Maximum shift of a host atom and outward shift of the neighbours for point defects in crystals that contain arsenic

Calculated values of maximum shift of a host atom and outward shift of the neighbours are given below for 11 point defects in crystals that contain arsenic. All calculations used GFN1-xTB and were run in tblite.

| crystal | crystal structure | defect | max. shift of a host atom (Å) | mean outward shift of neighbours (Å) |
|---|---|---|---|---|
| AlGa4SbAs4 | Cm | Sb-on-Ga antisite (site 1 of 4), cell of 30 atoms | 0.8 | 0.21 |
| AlGaAsP | R3m | As-on-Al antisite, cell of 28 atoms | 0.6 | 0.21 |
| GaAlAs2 | R3m | As-on-Al antisite, cell of 28 atoms | 0.4 | 0.16 |
| Al2InAsP2 | P3m1 | As-on-Al antisite (next to 3 As and 1 P), cell of 54 atoms | 0.3 | 0.12 |
| AlGa2As2P | I-4m2 | As-on-P antisite, cell of 30 atoms | 0.0 | 0.04 |
| GaAs | wurtzite | Ga-on-As antisite, cell of 36 atoms | 0.3 | 0.01 |
| AlGa5As5P | Pm | Al-on-Ga antisite (site 2 of 5), cell of 24 atoms | 0.1 | -0.06 |
| Al2AsP | Cm | Al vacancy (site 2 of 6), cell of 47 atoms | 0.2 | -0.16 |
| AlGa5As4P2 | Pm | As vacancy (site 2 of 4), cell of 23 atoms | 0.7 | -0.18 |
| B5As2N3 | R3m | B-on-As antisite (site 2 of 2), cell of 40 atoms | 0.2 | -0.23 |
| In2AsP | Pm | As vacancy (site 1 of 3), cell of 23 atoms | 0.8 | -0.44 |

For the 8 entries that contain aluminium, the mean outward shift of the neighbours is 0.04 Å. The remaining entries have a mean of -0.22 Å. For this set of crystals, knowing the maximum shift of a host atom gives little guide to the outward shift of the neighbours.